Computed phonon-limited resistivity at 300 K and Fermi velocity of crystals of two elements

Here is a table of 7 crystals of two elements with their phonon-limited resistivity at 300 K and Fermi velocity, all calculated with r2SCAN in the unnamed plane-wave code.

```
crystal   structure  resistivity from phonons at 300 K (μΩ cm)  mean Fermi velocity (×10⁵ m/s)
Ta3In        P4/mmm                                         28                            4.02
TiB            Cmcm                                         15                            4.19
Pt3Ru        P4/mmm                                         11                            3.77
PtRu2          Immm                                         10                            5.06
HfB       rock salt                                          9                            7.33
CuPt3    Cu3Au type                                          9                            4.19
ZrOs      CsCl type                                          4                            9.71
```

Looking at the Fermi velocity, the range runs from 3.77 ×10⁵ m/s for Pt3Ru up to 9.71 ×10⁵ m/s for ZrOs. In most cases, a crystal whose phonon-limited resistivity at 300 K is higher has a Fermi velocity that is lower. An example that does not fit is PtRu2 against CuPt3: 10 μΩ cm against 9 μΩ cm in phonon-limited resistivity at 300 K, but 5.06 ×10⁵ m/s against 4.19 ×10⁵ m/s in Fermi velocity, so the Fermi velocity of PtRu2 is higher.